### Calculated electron affinity and band gap for sheets that contain bromine

None of the numbers in this table were measured. They are the electron affinity and band gap of 16 sheets that contain bromine, computed with HSE06@PBE in GPAW 26.7.0. The crystal structures used here had been relaxed beforehand with a different method, r2SCAN+D3(BJ).

```
crystal             form  electron affinity (eV)  band gap (eV)
Mg4I5Br3        2 layers                     2.4          4.685
Cd3Br4Cl2       2 layers                     3.8          4.340
CdBr2           2 layers                     3.8          4.175
ZrPbBr6         2 layers                     3.5          3.961
InBr3           2 layers                     4.1          3.934
BiBr3           2 layers                     4.0          3.651
Bi2BrClO2       2 layers                     4.6          3.333
ZrBrN           2 layers                     3.9          3.135
BiBrO           3 layers                     4.6          3.100
IrBr3           2 layers                     3.6          2.917
NbS2Br2     single layer                     3.4          2.567
AuBr            3 layers                     3.2          2.515
CdGeBr6         2 layers                     5.2          2.504
Nb2SeS3Br4      3 layers                     3.7          2.104
NbSeSBr2    single layer                     3.8          2.035
MoTe4Br     single layer                     3.8          1.586
```

Among these crystals, no consistent link between the electron affinity and the band gap stands out.